Here we have 9 crystals that contain nickel, and for each one the table lists the formation energy and net spin moment per atom, which we calculated with PBE in VASP 6.6.1.

```
crystal       structure  formation energy (eV/atom)  net moment per atom (μB)
Mn2Ni4Mo2P3        Pmmn                       −0.45                      0.00
YNi4P2         P4_2/mnm                       −0.84                      0.00
Ca2LiNi7          P-4m2                        0.03                      0.23
Nb2VNi9          P6_3mc                       −0.18                      0.24
Ni2Pd2Rh3           R3m                        0.05                      0.26
AlCo10Ni12C6      Fm-3m                        0.07                      0.34
Fe3Ni4Pd4Pt        Pmm2                       −0.09                      1.12
Fe2CoNi            Pmmm                        0.00                      1.84
Mn8Fe5Ni3        P4/mmm                        0.10                      1.86
```

- For formation energy, the two ends are Mn8Fe5Ni3 at 0.10 eV/atom and YNi4P2 at −0.84 eV/atom.
- A crystal with a larger net spin moment per atom here usually also has a higher formation energy, though it isn't a strict rule.
- If you compare Fe3Ni4Pd4Pt with Ca2LiNi7, it goes against the trend. Fe3Ni4Pd4Pt has the larger net spin moment per atom (1.12 μB against 0.23 μB), and still its formation energy (−0.09 eV/atom) is lower than that of Ca2LiNi7 (0.03 eV/atom).